Formation energy, mean nearest-neighbour distance, maximum zone-centre phonon frequency without LO shift and density of crystals that contain gallium

This table holds 10 crystals that contain gallium. For each one it gives the formation energy, mean nearest-neighbour distance, maximum zone-centre phonon frequency without LO shift and density, as calculated with SevenNet-l3i5 in SevenNet 0.13.0.

```json
[
  {"crystal": "YGaO3", "structure": "R-3c", "formation energy (eV/atom)": -2.630, "mean nearest-neighbour distance (Å)": 2.040, "max. phonon at Γ, no LO shift (cm⁻¹)": 679.6, "density (g/cm³)": 6.02},
  {"crystal": "GaAgO2", "structure": "Cmmm", "formation energy (eV/atom)": -1.100, "mean nearest-neighbour distance (Å)": 1.997, "max. phonon at Γ, no LO shift (cm⁻¹)": 612.1, "density (g/cm³)": 5.71},
  {"crystal": "Al2GaInS6", "structure": "R3", "formation energy (eV/atom)": -0.747, "mean nearest-neighbour distance (Å)": 2.432, "max. phonon at Γ, no LO shift (cm⁻¹)": 358.8, "density (g/cm³)": 3.74},
  {"crystal": "Ga3AsP2", "structure": "P3m1", "formation energy (eV/atom)": -0.390, "mean nearest-neighbour distance (Å)": 2.396, "max. phonon at Γ, no LO shift (cm⁻¹)": 340.5, "density (g/cm³)": 4.41},
  {"crystal": "Ga4AsP3", "structure": "Amm2", "formation energy (eV/atom)": -0.398, "mean nearest-neighbour distance (Å)": 2.392, "max. phonon at Γ, no LO shift (cm⁻¹)": 340.1, "density (g/cm³)": 4.33},
  {"crystal": "Mg2GaNi3", "structure": "R-3m", "formation energy (eV/atom)": -0.370, "mean nearest-neighbour distance (Å)": 2.550, "max. phonon at Γ, no LO shift (cm⁻¹)": 328.4, "density (g/cm³)": 5.85},
  {"crystal": "Ga2Ru", "structure": "P4/mmm", "formation energy (eV/atom)": -0.434, "mean nearest-neighbour distance (Å)": 2.555, "max. phonon at Γ, no LO shift (cm⁻¹)": 287.7, "density (g/cm³)": 7.80},
  {"crystal": "Ga6Si2B", "structure": "P-62m", "formation energy (eV/atom)": 0.280, "mean nearest-neighbour distance (Å)": 2.577, "max. phonon at Γ, no LO shift (cm⁻¹)": 270.4, "density (g/cm³)": 5.46},
  {"crystal": "BaTiGaIr", "structure": "F-43m", "formation energy (eV/atom)": 0.141, "mean nearest-neighbour distance (Å)": 2.912, "max. phonon at Γ, no LO shift (cm⁻¹)": 214.2, "density (g/cm³)": 9.77},
  {"crystal": "GaAuSeS", "structure": "R3m", "formation energy (eV/atom)": -0.131, "mean nearest-neighbour distance (Å)": 2.638, "max. phonon at Γ, no LO shift (cm⁻¹)": 203.2, "density (g/cm³)": 8.10}
]
```

The formation energy ranges from −2.630 eV/atom for YGaO3 to 0.280 eV/atom for Ga6Si2B. In most cases, a crystal with a higher maximum zone-centre phonon frequency without LO shift has a lower formation energy. This is a tendency, not a law. Among the departures from this tendency is Ga3AsP2. Its maximum zone-centre phonon frequency without LO shift of 340.5 cm⁻¹ exceeds the 287.7 cm⁻¹ of Ga2Ru, whereas its formation energy (−0.390 eV/atom) is higher than the −0.434 eV/atom found for Ga2Ru. Compare Ga6Si2B with GaAuSeS as well. Their maximum zone-centre phonon frequencies without LO shift are 270.4 cm⁻¹ and 203.2 cm⁻¹, so the maximum zone-centre phonon frequency without LO shift of Ga6Si2B is higher. Their formation energies are 0.280 eV/atom and −0.131 eV/atom. The formation energy of Ga6Si2B is thus higher, which again goes against the trend.